### Electron affinity, ionisation energy and mean nearest-neighbour distance of sheets that contain selenium from calculation

Collected here are the electron affinity, ionisation energy and mean nearest-neighbour distance of 19 sheets that contain selenium. None of the values is taken from experiment, since each was obtained in a PBEsol calculation with GPAW.

```
crystal        electron affinity (eV)  ionisation energy (eV)  mean nearest-neighbour distance (Å)
ZrSnSe2S2                        6.24                   6.294                                 2.60
ZrHfSnSeS5                       5.49                   6.230                                 2.53
Zr2HfSeS5                        5.28                   6.181                                 2.55
ZrHf2SeS5                        5.22                   6.048                                 2.55
GeSnSe3S                         5.64                   5.877                                 2.54
Zr8TeSe3S12                      5.31                   5.745                                 2.57
Ga8Te2Se5S                       3.84                   5.609                                 2.46
Bi3SbTe4Se2                      4.68                   5.414                                 2.96
ScSb2Se4Br                       4.31                   5.234                                 2.63
NbSeSBr2                         3.79                   5.228                                 2.44
HfSe3                            5.02                   5.184                                 2.55
NbSeSI2                          3.83                   5.170                                 2.53
Mo3Te2Se4                        3.74                   5.128                                 2.56
MnBi2Se4                         4.59                   5.094                                 2.77
AlInSe2                          3.56                   5.091                                 2.50
GeSnSb4Te4Se4                    4.74                   4.876                                 2.85
Pb8SeS7                          2.95                   4.388                                 2.67
Pb4TeSe3                         3.49                   4.387                                 2.83
Pb4Se3S                          3.21                   4.366                                 2.76
```

A general tendency emerges from the data, in that a higher ionisation energy is usually found in crystals with a larger electron affinity. An exception to the trend appears when GeSnSb4Te4Se4 is compared with NbSeSBr2. The electron affinity of GeSnSb4Te4Se4, 4.74 eV, is larger than that of NbSeSBr2, 3.79 eV, and still its ionisation energy is lower, 4.876 eV against 5.228 eV.

The ionisation energy of ZrSnSe2S2, 6.294 eV, is the highest in the set, whereas that of Pb4Se3S, 4.366 eV, is the lowest. Averaged over the 3 crystals that contain lead, the ionisation energy comes to 4.380 eV, compared with 5.525 eV for the others.